Calculated lattice parameter a and density of crystals with the bcc structure

All values below come from PET-OMAD-S calculations in UPET and give the lattice parameter a and density of 8 crystals with the bcc structure.

```
crystal  a (Å)  density (g/cm³)
Lu        3.80           10.616
Sb        3.73            7.795
Ca        4.31            1.662
La        4.06            6.880
Cu        2.83            9.289
Hf        3.50           13.857
Pt        3.12           21.315
K         5.21            0.920
```

The density ranges from 0.920 g/cm³ for K to 21.315 g/cm³ for Pt. Sorting by lattice parameter a roughly reverses the order by density: the larger the lattice parameter a, the lower the density, on the whole. Exceptions exist, among them Hf and Cu. The lattice parameter a of Hf is larger (3.50 Å versus 2.83 Å), while its density is higher (13.857 g/cm³ versus 9.289 g/cm³).